### Computed effective hole mass and mean nearest-neighbour distance across crystals of space group Cm

For this table we calculated the effective hole mass and mean nearest-neighbour distance of 10 crystals of space group Cm, using PBEsol as implemented in GPAW 26.7.0.

```json
[
  {"crystal": "Si5PbC6", "hole mass (mₑ)": 0.5, "mean nearest-neighbour distance (Å)": 1.904},
  {"crystal": "MgTiO3", "hole mass (mₑ)": 1.8, "mean nearest-neighbour distance (Å)": 1.940},
  {"crystal": "Si5Ge7", "hole mass (mₑ)": 0.1, "mean nearest-neighbour distance (Å)": 2.398},
  {"crystal": "Al4Sb2AsP", "hole mass (mₑ)": 0.2, "mean nearest-neighbour distance (Å)": 2.473},
  {"crystal": "AlIn4As2P3", "hole mass (mₑ)": 0.1, "mean nearest-neighbour distance (Å)": 2.491},
  {"crystal": "ZnCd4Se5", "hole mass (mₑ)": 0.2, "mean nearest-neighbour distance (Å)": 2.554},
  {"crystal": "Cd4TeSeS2", "hole mass (mₑ)": 0.2, "mean nearest-neighbour distance (Å)": 2.576},
  {"crystal": "Zn3CdTe4", "hole mass (mₑ)": 0.2, "mean nearest-neighbour distance (Å)": 2.640},
  {"crystal": "RbKSe3", "hole mass (mₑ)": 1.2, "mean nearest-neighbour distance (Å)": 2.784},
  {"crystal": "RbKY2Cd2As4", "hole mass (mₑ)": 0.4, "mean nearest-neighbour distance (Å)": 2.859}
]
```

The mean nearest-neighbour distance spans from 1.904 Å for Si5PbC6 up to 2.859 Å for RbKY2Cd2As4. The effective hole mass does not follow the mean nearest-neighbour distance in any obvious pattern within this set. Similar mean nearest-neighbour distance does not guarantee similar effective hole mass: Si5PbC6 has 1.904 Å and 0.5 mₑ, while MgTiO3 has 1.940 Å and 1.8 mₑ.